# The effective hole mass and minimum direct gap of crystals that contain arsenic compared

The effective hole mass and minimum direct gap of 12 crystals that contain arsenic were calculated with WC in SIESTA, and the results are collected in the following table. The crystal structures used here had been relaxed beforehand with another method, PBE. The mean atomic mass is simply obtained from the formula of each crystal, not from the calculations. Calculations of this kind do not show whether all of these crystals can actually be made, and some of them exist only on paper.

| crystal | structure | hole mass (mₑ) | mean atomic mass (u) | minimum direct gap (eV) |
|---|---|---|---|---|
| Al2BAsN4 | Pm | 1.348 | 24.5 | 2.38 |
| Al3B3AsP5 | Pmm2 | 0.309 | 28.6 | 0.58 |
| Al6AsP5 | Cm | 0.294 | 32.6 | 0.63 |
| Al6BAs6P | Imm2 | 0.261 | 46.7 | 1.02 |
| Al3Ga3AsP5 | Pmm2 | 0.261 | 43.3 | 1.46 |
| Al3In3AsP5 | Pmm2 | 0.252 | 54.6 | 1.27 |
| Al6GaAs6P | Imm2 | 0.245 | 50.9 | 1.37 |
| Al6InAs6P | Imm2 | 0.243 | 54.1 | 1.25 |
| Ga6AsP5 | Cm | 0.172 | 54.0 | 1.02 |
| AlGa5As2P4 | P3m1 | 0.168 | 54.1 | 0.78 |
| Al2In3As2P3 | R3m | 0.152 | 64.1 | 0.53 |
| Al2Ga3As5 | I-4m2 | 0.114 | 63.8 | 0.72 |

- The effective hole mass ranges from 0.114 mₑ for Al2Ga3As5 up to 1.348 mₑ for Al2BAsN4.
- As a rule, though not without exceptions, a higher mean atomic mass goes together with a smaller effective hole mass in this table.
- One exception is Al3In3AsP5 compared with Ga6AsP5. Its mean atomic mass of 54.6 u exceeds the 54.0 u of Ga6AsP5, while its effective hole mass of 0.252 mₑ is larger than the 0.172 mₑ of Ga6AsP5.